# The band gaps of crystals that contain arsenic

The table summarizes MS2 results from GPAW for the band gaps of 12 crystals that contain arsenic. We used crystal structures relaxed earlier with PBE. Unlike the other columns, the mean atomic mass comes from the formula alone rather than from the calculations. It is worth keeping in mind that such calculations say nothing about whether every one of these crystals can be made. Some are known only on paper.

| crystal | structure | mean atomic mass (u) | band gap (eV) |
|---|---|---|---|
| PbSbAsO6 | P312 | 55.54 | 2.1 |
| Al8As7P | Pm | 48.21 | 1.8 |
| Al7Sb2As2P3 | P1 | 48.23 | 1.7 |
| Na4NbSbAs4 | I222 | 60.63 | 1.3 |
| Zn2As3I | C2/c | 80.40 | 1.3 |
| Ga8As7P | Pm | 69.58 | 0.8 |
| AlGa5SbAs5 | Pm | 72.66 | 0.3 |
| AlIn3SbAs3 | Pmm2 | 89.75 | 0.2 |
| In2SbAs | Pmn2_1 | 106.58 | 0.0 |
| AlGaSbAs | R3m | 73.35 | 0.0 |
| Ga2SbAs2P | Imm2 | 73.67 | 0.0 |
| Ga3SbAsP | P3m1 | 72.80 | 0.0 |

Splitting the table helps here: the 5 crystals that contain gallium average 0.2 eV in band gap, the remaining ones 1.2 eV. In this set the band gap and the mean atomic mass pull in opposite directions: where the band gap is larger, the mean atomic mass is mostly lower. Zn2As3I does not fit this tendency: its band gap is larger than that of Ga3SbAsP (1.3 eV against 0.0 eV), yet its mean atomic mass is higher (80.40 u against 72.80 u). We see a further exception when comparing AlIn3SbAs3 with AlGaSbAs. The band gap is larger for AlIn3SbAs3 than for AlGaSbAs (0.2 eV and 0.0 eV), whereas the mean atomic mass of AlIn3SbAs3, 89.75 u, is higher than the 73.35 u of AlGaSbAs.